UPET 0.3.1 was used with PET-OMAD-S+D3(BJ) for all entries. The table holds interlayer binding energy and layer spacing. It covers 6 sheets that contain gallium.

\begin{tabular}{lrrr}
\hline
crystal & form & binding energy of the two layers (J/m²) & layer spacing (Å) \\
\hline
GaInTeSe & parallel, Se over a hollow & 0.4974 & 8.052 \\
GaInS2 & parallel, S over Ga & 0.4383 & 7.672 \\
GaInSe2 & turned 180°, Se over a hollow & 0.4925 & 7.837 \\
GaSe & parallel, Se over Se & 0.3258 & 8.336 \\
GaS & parallel, S over S & 0.2985 & 8.068 \\
GaInTe2 & turned 180°, Te over In & 0.4969 & 8.306 \\
\hline
\end{tabular}

The top value of the interlayer binding energy belongs to GaInTeSe: 0.4974 J/m². The bottom value belongs to GaS: 0.2985 J/m². Compare the interlayer binding energy with the layer spacing. No clear pattern appears.